The table reports maximum gap near the Fermi level and distance to the site's neighbours for 12 point defects in crystals that contain indium. These values were not measured but calculated, with r2SCAN+rVV10 in the unnamed code.

```
crystal      crystal structure                                                               defect  max. gap near the Fermi level (eV)  mean distance to neighbours (Å)
GaInN2                   P-4m2  Sn-doped, −0.5% biaxial strain in the (001) plane, cell of 32 atoms                               0.547                             2.08
In2Si2O7                  C2/m                                           Hf-doped, cell of 33 atoms                               3.536                             2.09
AlGa2In3N6                P3m1                                           Sn-doped, cell of 36 atoms                               0.284                             2.10
InCuO2                    R-3m                                           Se-doped, cell of 28 atoms                               0.709                             2.10
GaIn5N6                   P31m                                           Pb-doped, cell of 36 atoms                               0.354                             2.26
Al3InAs3P                   Pm                                           Zn-doped, cell of 32 atoms                               1.519                             2.43
Ga3In4AsP6                  Cm                                           Ge-doped, cell of 28 atoms                               1.127                             2.51
Ga5In2As2P5                R3m                                                             16.7% Se                               0.914                             2.54
Ga3InAs4                  Amm2                                           Sn-doped, cell of 32 atoms                               0.434                             2.60
InSe                       R3m                                           Ti-doped, cell of 28 atoms                               0.665                             2.64
InS                       Pnnm                                                             6.25% Pb                               0.425                             2.79
GaIn3Se3S                    –                                                      16.7% Pb, sheet                               0.958                             2.83
```

Values of the maximum gap near the Fermi level range from 0.284 eV for Sn-doped AlGa2In3N6 to 3.536 eV for Hf-doped In2Si2O7. A clear correlation between maximum gap near the Fermi level and distance to the site's neighbours is not found in the present data.